For 9 boron-doped crystals that contain carbon, the distance to the site's neighbours, substitution energy and change in volume per atom were calculated with PBE using VASP, and the results are collected in the table below.

| crystal | crystal structure | defect | mean distance to neighbours (Å) | substitution energy (eV) | change in volume (%) |
|---|---|---|---|---|---|
| Si3GeC4 | P3m1 | B-doped, cell of 32 atoms | 1.9665 | 1.9 | 1.4 |
| WSi2C3 | P3m1 | B-doped, cell of 48 atoms | 1.9196 | 1.4 | 1.0 |
| YTaC2 | R-3m | B-doped, cell of 28 atoms | 2.4234 | 1.0 | 0.8 |
| TaSiC2 | P-4m2 | B-doped, cell of 32 atoms | 2.0898 | 0.5 | 0.9 |
| TiTa2C3 | P-3m1 | B-doped, cell of 24 atoms | 2.2345 | 0.4 | 0.7 |
| TaC | rock salt | B-doped, cell of 32 atoms | 2.2494 | 0.1 | 0.5 |
| Si6GeC5 | Cm | B-doped, cell of 24 atoms | 1.9818 | 0.0 | 1.6 |
| Si3C | P-4m2 | B-doped, cell of 32 atoms | 2.0589 | -0.5 | 0.8 |
| NaYC2O6 | C2 | B-doped, cell of 30 atoms | 1.3724 | -0.6 | 1.3 |

Crystals with a larger change in volume per atom tend to have a smaller distance to the site's neighbours, although the trend is not perfect. The trend does not hold everywhere. Compare B-doped Si6GeC5 and B-doped WSi2C3, with a change in volume per atom of 1.6 % and 1.0 % respectively. Although B-doped Si6GeC5 has the larger change in volume per atom, its distance to the site's neighbours of 1.9818 Å is larger than the 1.9196 Å found for B-doped WSi2C3. The largest change in volume per atom here is that of B-doped Si6GeC5, 1.6 %, and the smallest is found for B-doped TaC, 0.5 %.

All defects are neutral, and their energies refer to atoms exchanged with the pure elements.